### Table of electron affinity and ionisation energy: films that contain carbon

For 11 films that contain carbon, VASP calculations at the PBE level give the electron affinity and ionisation energy shown below. Before these calculations, each structure was relaxed with PBEsol.

```
crystal         crystal structure    film  electron affinity (eV)  ionisation energy (eV)
Si2C(110)                    Imma   6.4 Å                    4.86                   4.968
Si3Ge2C3(110)                Fmm2   9.5 Å                    4.67                   4.729
Si3Sn2C(100)                 Imm2  11.2 Å                    4.55                   4.618
Si6Ge3C(010)                   Cm   7.5 Å                    4.53                   4.710
Ge2Sn3C(11-20)               P3m1   8.1 Å                    4.20                   4.307
AlInTeC(11-20)                R3m   7.1 Å                    4.15                   4.582
Zr4As4C(100)               I4/mmm   9.3 Å                    4.13                   4.429
SnC(001)                     Pnnm   3.5 Å                    4.05                   4.160
CaC2(010)                    C2/c   8.2 Å                    3.29                   5.281
Sc2CS(11-20)                 P3m1   5.6 Å                    2.47                   3.503
BaCO3(100)                   C2/m   6.7 Å                    1.48                   5.342
```

Here ionisation energy says little about electron affinity. The 4 entries that contain silicon average 4.65 eV in electron affinity, against 3.40 eV for all other entries. The ionisation energy of CaC2(010) (5.281 eV) is close to that of BaCO3(100) (5.342 eV). Their electron affinities, 3.29 eV and 1.48 eV, are not. Of all entries, Si2C(110) has the largest electron affinity (4.86 eV) and BaCO3(100) the smallest (1.48 eV).